A table of densities of states near the Fermi level for crystals that contain platinum

The table below lists the densities of states near the Fermi level of 8 crystals that contain platinum, calculated with LDA in VASP. The structures used here come from an earlier relaxation with r2SCAN, a different method. Mean atomic masses were taken from the formulas, not from the calculations.

| crystal | DOS within 0.2 eV of the Fermi level (states/eV per atom) | mean atomic mass (u) |
|---|---|---|
| NiPtSi2 (P4mm) | 0.270 | 77 |
| Cu5Pt (Cmmm) | 0.312 | 85 |
| AlPt2 (P6_3/mmc) | 0.337 | 139 |
| BaPtSi3 (I4mm) | 0.345 | 83 |
| TiAu7Pt (Imm2) | 0.670 | 180 |
| LiSc2Pt (Heusler) | 0.739 | 73 |
| V2Zn5Pt (C222) | 0.894 | 78 |
| NbPt2Mo5 (P-4m2) | 1.140 | 120 |

Among these crystals, NiPtSi2 has the lowest density of states near the Fermi level (0.270 states/eV per atom) and NbPt2Mo5 the highest (1.140 states/eV per atom). Compare the mean atomic mass and density of states near the Fermi level columns: no clear pattern links them. NiPtSi2 and V2Zn5Pt have nearly the same mean atomic mass (77 u and 78 u), but their density of states near the Fermi level differs clearly: 0.270 states/eV per atom against 0.894 states/eV per atom.